Each of the 10 films that contain tungsten in the table was calculated with LDA in GPAW, and the table gives the resulting work function, surface energy and density of states near the Fermi level.

| crystal | crystal structure | film | work function (eV) | surface energy (J/m²) | DOS within 0.2 eV of the Fermi level (states/eV per atom) |
|---|---|---|---|---|---|
| VWO4(010) | Cmmm | 10.1 Å | 5.6 | 1.259 | 0.6 |
| Al5W(10-10) | P6_322 | 12.6 Å | 4.3 | 2.255 | 0.3 |
| W3Mo2(100) | C2/m | 19.2 Å | 4.6 | 3.831 | 0.7 |
| W2Mo(110) | Cmme | 3.8 Å | 4.5 | 3.629 | 1.1 |
| TiWO4(100) | I-4m2 | 5.8 Å | 4.4 | 1.789 | 0.4 |
| TiWCN(11-20) | P3m1 | 5.7 Å | 4.4 | 3.559 | 0.7 |
| NbW(100) | Cmmm | 11.2 Å | 4.2 | 3.774 | 1.2 |
| WMo(100) | Cmmm | 6.3 Å | 4.3 | 4.075 | 1.3 |
| WP2(010) | Cmc2_1 | 5.5 Å | 5.2 | 1.778 | 0.8 |
| TaNbW2O8(010) | Cmmm | 7.0 Å | 5.5 | 1.390 | 0.3 |

Crystals with a higher density of states near the Fermi level tend to have a higher surface energy as well, though not in every case. The comparison of VWO4(010) with Al5W(10-10) runs against the tendency: the density of states near the Fermi level of VWO4(010) is higher (0.6 states/eV per atom against 0.3 states/eV per atom), whereas its surface energy is lower (1.259 J/m² against 2.255 J/m²). Here, too, the tendency does not hold. For W2Mo(110), the density of states near the Fermi level is higher than for W3Mo2(100) (1.1 states/eV per atom and 0.7 states/eV per atom), whereas the surface energy is lower (3.629 J/m² and 3.831 J/m²). The highest surface energy in the table belongs to WMo(100) (4.075 J/m²), the lowest to VWO4(010) (1.259 J/m²).